# Table of change in volume per atom and distance to the site's neighbours for point defects in crystals that contain molybdenum

For 14 point defects in crystals that contain molybdenum, the change in volume per atom and distance to the site's neighbours given below were calculated with LDA using VASP 6.6.1.

| crystal | crystal structure | defect | change in volume (%) | mean distance to neighbours (Å) |
|---|---|---|---|---|
| Nb5MoN6 | P-6m2 | 20% Bi | 13.00 | 2.7806 |
| Mo4Te2SeS5 | P3m1 | 25% Bi | 7.62 | 2.6926 |
| TaMoS4 | P-6m2 | 25% Sb | 2.41 | 2.5865 |
| TiMoSi2 | Pmm2 | In-doped, cell of 32 atoms | 1.61 | 2.8263 |
| WMoSi3Ge | P4mm | 16.7% Zn, +2% biaxial strain in the (001) plane | 1.45 | 2.6765 |
| Al10WMo | P312 | Sn-doped, cell of 36 atoms | 1.35 | 2.8228 |
| Nb2W2Mo | I4/mmm | 25% Hf | 1.22 | 2.7921 |
| Cr2Mo2CN3 | P3m1 | 25% W | 0.38 | 2.1341 |
| KMo3S3 | P6_3/m | 8.33% W | 0.26 | 2.5967 |
| WMo3N4 | P-6m2 | O-doped, cell of 32 atoms | 0.25 | 2.1971 |
| W2MoSi6 | C222 | V-doped, cell of 36 atoms | -0.53 | 2.5636 |
| Mo3Si5C8 | P3m1 | 4.17% N | -0.57 | 1.9163 |
| Ru5Mo | P-6m2 | 5% Co | -0.90 | 2.6261 |
| MoSeS | P-3m1 | 25% N, −3% biaxial strain in the (0001) plane | -4.09 | 2.0255 |

Where the change in volume per atom is larger, the distance to the site's neighbours is usually larger too. One departure from the trend concerns Cr2Mo2CN3 with 25% W and Ru5Mo with 5% Co. The change in volume per atom is 0.38 % for Cr2Mo2CN3 with 25% W and -0.90 % for Ru5Mo with 5% Co, while the distance to the site's neighbours is 2.1341 Å and 2.6261 Å respectively, so the distance to the site's neighbours of Cr2Mo2CN3 with 25% W is smaller. TaMoS4 with 25% Sb is a further exception when compared with Nb2W2Mo with 25% Hf. Its change in volume per atom is larger, 2.41 % versus 1.22 %, but its distance to the site's neighbours is smaller, 2.5865 Å versus 2.7921 Å.